This table presents the volume per atom, density of states near the Fermi level, formation energy and density of 11 crystals of space group C2/m. The values were computed with PBEsol using VASP 6.6.1.

```
crystal   volume per atom (Å³)  DOS within 0.2 eV of the Fermi level (states/eV per atom)  formation energy (eV/atom)  density (g/cm³)
CrWSi4                   12.57                                                       0.13                      -0.440              7.7
Zr2NbWC4                 11.53                                                       0.33                      -0.654              9.1
TiAl6Ni                  14.80                                                       0.42                      -0.276              3.8
Nb5C2N3                  10.72                                                       0.42                      -1.008              8.2
CaZrAl8                  18.95                                                       0.49                      -0.133              3.0
WMo2                     15.48                                                       0.54                      -0.007             13.4
NbRe2Mo                  15.39                                                       0.74                      -0.040             15.1
Co3Pt2                   12.44                                                       0.99                      -0.052             15.1
FeCo4                    10.55                                                       1.00                       0.030              9.2
Ni2Cu2Ru                 11.47                                                       1.14                       0.168             10.0
Ni2Ir3                   12.72                                                       1.37                       0.021             18.1
```

The extremes of the formation energy in this set are Ni2Cu2Ru, at 0.168 eV/atom, and Nb5C2N3, at -1.008 eV/atom, the former being the highest and the latter the lowest. As a rule, those crystals whose formation energy is higher also have a density of states near the Fermi level that is higher. Not every crystal fits. CrWSi4 has a higher formation energy than Nb5C2N3 (-0.440 eV/atom against -1.008 eV/atom), but a lower density of states near the Fermi level (0.13 states/eV per atom against 0.42 states/eV per atom).